Calculated Poisson's ratio, transverse speed of sound, volume per atom and Young's modulus of crystals of two elements

Using the unnamed code, I obtained the Poisson's ratio, transverse speed of sound, volume per atom and Young's modulus of 12 crystals of two elements at the r2SCAN level. These calculated values are listed in the table.

| crystal | structure | Poisson's ratio | transverse speed of sound (km/s) | volume per atom (Å³) | Young's modulus (GPa) |
|---|---|---|---|---|---|
| InAg3 | Cu3Au type | 0.385 | 1.514 | 18.4 | 63 |
| IrSn2 | fluorite | 0.370 | 1.823 | 21.5 | 101 |
| AlAg | NiAs type | 0.353 | 2.213 | 16.5 | 90 |
| La2O3 | P-4m2 | 0.324 | 2.562 | 18.7 | 101 |
| Ge3N4 | P6_3/m | 0.307 | 4.088 | 12.3 | 230 |
| CdS | rock salt | 0.297 | 2.558 | 20.3 | 100 |
| AlP | rock salt | 0.287 | 4.276 | 16.1 | 141 |
| MoC | WC type | 0.216 | 5.429 | 10.3 | 621 |
| Al2Se3 | Immm | 0.208 | 3.097 | 21.4 | 105 |
| Si7C | Pmm2 | 0.208 | 5.628 | 17.3 | 192 |
| SnC7 | P-43m | 0.206 | 6.236 | 8.1 | 488 |
| MgO | rock salt | 0.181 | 6.125 | 9.3 | 319 |

On the whole, the volume per atom falls as the transverse speed of sound rises: where the transverse speed of sound is higher, the volume per atom is mostly smaller. I find a departure from this tendency in Al2Se3 and InAg3. The transverse speed of sound is 3.097 km/s for Al2Se3 and 1.514 km/s for InAg3, so it is higher for Al2Se3, yet the volume per atom of Al2Se3, 21.4 Å³, is larger than the 18.4 Å³ of InAg3. The 3 crystals that contain carbon have a mean volume per atom of 11.9 Å³, compared with 17.2 Å³ for the remaining ones.